For 14 films with (100) faces, we calculated the minimum direct gap and ionisation energy. The calculations used HSE06@PBE and were carried out in GPAW 26.7.0. A separate method, r2SCAN, was used to relax the structures first.

```
crystal          crystal structure             film  minimum direct gap (eV)  ionisation energy (eV)
BaSrF4(100)                 P4/nmm            8.4 Å                     7.43                   8.214
Al2O3(100)                    C2/m           17.4 Å                     6.47                   8.149
CsCSN(100)                    Pnma            8.2 Å                     5.10                   6.170
SrHBr(100)                  P4/nmm           10.5 Å                     4.68                   5.951
NaNO2(100)                    Imm2            5.3 Å                     4.41                   6.583
GeO2(100)                   rutile            6.6 Å                     4.22                   9.819
LaTaSiGeO8(100)              I-4m2            3.5 Å                     3.96                   7.883
Zn2CdS3(100)                Cmc2_1            5.9 Å                     3.68                   7.176
Si3Ge(100)                  Pmn2_1  5.9 Å, H-capped                     3.18                   5.531
CdHgS2(100)                 Pmn2_1            4.2 Å                     2.77                   6.566
Cd2SeS(100)                 Pmn2_1            6.3 Å                     2.43                   6.361
AlGa4As4P(100)                Imm2            8.0 Å                     1.73                   5.505
RbAuI3(100)                   C2/m           17.6 Å                     1.24                   5.562
Ga6Sb2AsP3(100)                 C2            6.1 Å                     1.04                   5.512
```

As a rule, the minimum direct gap is larger where the ionisation energy is higher. Compare LaTaSiGeO8(100) with CsCSN(100). The ionisation energy is 7.883 eV for LaTaSiGeO8(100) and 6.170 eV for CsCSN(100). The minimum direct gap is 3.96 eV for LaTaSiGeO8(100) and 5.10 eV for CsCSN(100). So LaTaSiGeO8(100) has the higher ionisation energy but the smaller minimum direct gap. BaSrF4(100) has the largest minimum direct gap in the table. The smallest belongs to Ga6Sb2AsP3(100).